Calculated net spin moments per atom for crystals that contain cobalt

The net spin moments per atom tabulated here were calculated for 18 crystals that contain cobalt. The calculations used LDA and were run in SIESTA 5.4.2. The geometries used here are not relaxed with the same method as the properties. They come from an earlier relaxation with r2SCAN. The mean atomic mass is not a calculated result but follows directly from the chemical formula.

```
crystal        structure  mean atomic mass (u)  net moment per atom (μB)
Ga4CoIr3           Im-3m                   114                     0.000
Co2Cu2AgAuSn2       Pmmm                    98                     0.095
MnCoPtGe           F-43m                    95                     1.286
Ga4Co3Ir           Im-3m                    81                     0.000
MnFe2CoNi6Pd6       I4mm                    76                     1.064
CoCu2Ag             P3m1                    73                     0.405
CoNi3Cu8Ag4         P3m1                    73                     0.169
YCo3                R-3m                    66                     0.805
Co6NiRh             Pmm2                    64                     1.344
ZrHfCoNi3Si4          P2                    62                     0.071
Al2Co3Ni2Cu3          Pm                    54                     0.463
Zr2CoNi3Si4         C222                    53                     0.078
BaCo2O3             Cmmm                    51                     0.544
Co3C                R-3c                    47                     0.586
Co3C                Pnma                    47                     0.675
BaCoF4            Cmc2_1                    45                     0.500
SrCo2O3             Cmmm                    42                     0.558
KCoF3             P4/mmm                    31                     0.000
```

In this table the mean atomic mass and the net spin moment per atom vary without any obvious connection to one another.

Calculations of this kind do not show whether all of these crystals can be made, and some exist only on paper.